**Calculated density of states near the Fermi level and mean nearest-neighbour distance for films with (110) faces that contain germanium**

Below are 11 films with (110) faces that contain germanium. For each, the table gives density of states near the Fermi level and mean nearest-neighbour distance as calculated with PBE in GPAW 26.7.0.

```
crystal          crystal structure                    film  DOS within 0.2 eV of the Fermi level (states/eV per atom)  mean nearest-neighbour distance (Å)
YGe(110)                      Cmcm                  12.0 Å                                                      0.657                                 2.81
LiAg2Ge(110)                     –  9 Å, Ag at the surface                                                      0.332                                 2.74
LiMgAgGe(110)                    –  9 Å, Mg at the surface                                                      0.218                                 2.73
MoGe2(110)                  I4/mmm                  11.8 Å                                                      0.687                                 2.62
ScTaGe4(110)                  F222                   6.7 Å                                                      0.451                                 2.59
WGe2(110)                   I4/mmm                   9.5 Å                                                      0.688                                 2.59
ZnRhIrGe(110)                F-43m                   4.3 Å                                                      0.674                                 2.58
ZrTiSi2Ge2(110)               F222                   8.8 Å                                                      0.621                                 2.57
HfTiSi2Ge2(110)               F222                   6.6 Å                                                      0.473                                 2.51
NiPtSiGe(110)                 P4mm                   9.5 Å                                                      0.262                                 2.42
W2Si2GeC(110)                    –   9 Å, C at the surface                                                      0.551                                 2.21
```

For mean nearest-neighbour distance, the top value is 2.81 Å, for YGe(110). The bottom value is 2.21 Å, for W2Si2GeC(110). There is no clear link between density of states near the Fermi level and mean nearest-neighbour distance here.